## Calculated mean nearest-neighbour distance, minimum direct gap and formation energy for crystals that contain oxygen

In this example, SIESTA and vdW-DF-cx were used to calculate the mean nearest-neighbour distance, minimum direct gap and formation energy for 7 crystals that contain oxygen, and the results are collected in the table below. Keep in mind that the mean atomic mass needs no calculation of this kind, since the formula already fixes it.

<table>
<tr><th>crystal</th><th>structure</th><th>mean atomic mass (u)</th><th>mean nearest-neighbour distance (Å)</th><th>minimum direct gap (eV)</th><th>formation energy (eV/atom)</th></tr>
<tr><td>ZrHfO4</td><td>I4_1/a</td><td>55.62</td><td>2.067</td><td>4.198</td><td>-3.7130</td></tr>
<tr><td>GaInO3</td><td>Cm</td><td>46.51</td><td>1.984</td><td>1.043</td><td>-1.7500</td></tr>
<tr><td>Mg2Zn5O7</td><td>R3m</td><td>34.82</td><td>1.981</td><td>1.230</td><td>-2.0229</td></tr>
<tr><td>YAlO3</td><td>R-3c</td><td>32.78</td><td>1.964</td><td>5.090</td><td>-3.6985</td></tr>
<tr><td>Mg3Zn2O5</td><td>R-3m</td><td>28.37</td><td>2.126</td><td>2.848</td><td>-2.3831</td></tr>
<tr><td>Na2NiO2</td><td>Cmc2_1</td><td>27.33</td><td>2.068</td><td>1.034</td><td>-1.3042</td></tr>
<tr><td>Mg3ZnO4</td><td>Pmm2</td><td>25.29</td><td>2.025</td><td>2.756</td><td>-2.5119</td></tr>
</table>

Among these crystals, YAlO3 has the largest minimum direct gap (5.090 eV). The smallest value, 1.034 eV, is found for Na2NiO2. Next, compare formation energy and minimum direct gap. In this table, a higher formation energy usually goes along with a smaller minimum direct gap. Looking closely, YAlO3 and ZrHfO4 do not fit the pattern. The formation energy is -3.6985 eV/atom for YAlO3 and -3.7130 eV/atom for ZrHfO4, while the minimum direct gap is 5.090 eV for YAlO3 and 4.198 eV for ZrHfO4, so the minimum direct gap of YAlO3 is larger.